Below are 7 point defects in crystals that contain gallium with their outward shift of the neighbours, maximum gap near the Fermi level and maximum shift of a host atom, as calculated using VASP with PBE.

\begin{tabular}{lrrrrr}
\hline
crystal & crystal structure & defect & mean outward shift of neighbours (Å) & max. gap near the Fermi level (eV) & max. shift of a host atom (Å) \\
\hline
GaInSbAs & R3m & As vacancy, cell of 27 atoms & -0.23 & 0.35 & 0.473 \\
Ga2O3 & C2/m & O vacancy (site 3 of 3), cell of 29 atoms & -0.08 & 1.86 & 0.386 \\
YSc2GaN4 & R3m & Sc-on-Y antisite, cell of 32 atoms & -0.07 & 0.58 & 0.091 \\
GaAlN2 & P3m1 & Ga-on-Al antisite, cell of 36 atoms & 0.05 & 2.64 & 0.061 \\
Al2GaInN4 & P-42m & In vacancy, cell of 31 atoms & 0.05 & 1.00 & 0.049 \\
Al5Ga3As8 & P3m1 & Ga-on-Al antisite (site 5 of 5), cell of 48 atoms & 0.01 & 0.80 & 0.014 \\
ScAlGa2N4 & R3m & Al-on-Ga antisite (site 1 of 2), +0.8\% biaxial strain in the (0001) plane, cell of 32 atoms & -0.04 & 1.25 & 0.043 \\
\hline
\end{tabular}

Of all entries, the As vacancy in GaInSbAs has the largest maximum shift of a host atom at 0.473 Å, while the Ga-on-Al antisite in Al5Ga3As8 has the smallest at 0.014 Å. As a general tendency, a larger outward shift of the neighbours goes with a smaller maximum shift of a host atom in this table. Compare the Ga-on-Al antisite in GaAlN2 with the Al-on-Ga antisite in ScAlGa2N4. The outward shift of the neighbours of the Ga-on-Al antisite in GaAlN2 is larger (0.05 Å against -0.04 Å), yet its maximum shift of a host atom (0.061 Å) is larger than that of the Al-on-Ga antisite in ScAlGa2N4 (0.043 Å).